Listed below are 9 films with (111) faces together with their mean nearest-neighbour distance, work function and surface energy. These quantities were computed at the PBE level, and GPAW was used for all calculations.

| crystal | crystal structure | film | mean nearest-neighbour distance (Å) | work function (eV) | surface energy (J/m²) |
|---|---|---|---|---|---|
| Ta(111) | bcc | 12.5 Å | 2.755 | 3.8 | 2.7 |
| Rh(111) | fcc | 10.9 Å | 2.688 | 5.1 | 2.0 |
| ScPt3(111) | Cu3Au type | 4.6 Å | 2.765 | 4.8 | 1.7 |
| CeB6(111) | Pm-3m | 11.9 Å | 1.817 | 4.0 | 1.5 |
| Zr(111) | fcc | 5.1 Å | 2.981 | 4.1 | 1.5 |
| Cu(111) | fcc | 4.2 Å | 2.571 | 4.7 | 1.3 |
| NiCu2(111) | fluorite | 12.7 Å | 2.353 | 5.0 | 1.0 |
| Ag(111) | fcc | 9.6 Å | 2.915 | 4.5 | 0.7 |
| Ga2Au(111) | antifluorite | 3.6 Å | 2.609 | 4.2 | 0.5 |

Among the crystals considered, Zr(111) has the largest mean nearest-neighbour distance, at 2.981 Å, while the smallest mean nearest-neighbour distance, 1.817 Å, is obtained for CeB6(111). The mean nearest-neighbour distance does not vary in any systematic way with the surface energy for these crystals.